**Crystals of four elements: minimum optical phonon frequency and elastic constant C11**

For 8 crystals of four elements, the minimum optical phonon frequency and elastic constant C11 were calculated with GFN1-xTB, using tblite 0.8.0. The results are given in the following table. The mean atomic mass in the table is not a result of the calculations. It follows directly from the chemical formula.

```
crystal      structure  min. optical phonon at Γ (cm⁻¹)  mean atomic mass (u)  C11 (GPa)
Ga4CdSnO8        F-43m                            69.31                 45.57     108.55
Al4Ga2As5P        P3m1                            32.98                 54.41     110.05
Al3In3AsP5        P3m1                            27.53                 54.60     103.02
AlGa3SbP3         P3m1                            30.68                 56.35     103.55
Al2Ga2SbAs3        R3m                            25.43                 67.49      99.71
TaWMo2S8          P3m1                            13.69                 67.76     162.87
TaW2MoS8         P-6m2                            12.99                 75.09     176.57
Ga5InSbAs5        P3m1                            23.46                 79.98      92.11
```

The elastic constant C11 ranges from 92.11 GPa for Ga5InSbAs5 to 176.57 GPa for TaW2MoS8. Within this set, the elastic constant C11 gives no clear indication of the minimum optical phonon frequency. A nearly equal elastic constant C11 (108.55 GPa for Ga4CdSnO8, 110.05 GPa for Al4Ga2As5P) does not bring an equal minimum optical phonon frequency here: the values are 69.31 cm⁻¹ and 32.98 cm⁻¹.

Whether each of these crystals can actually be prepared is not established by such calculations. Some are known only as computed structures.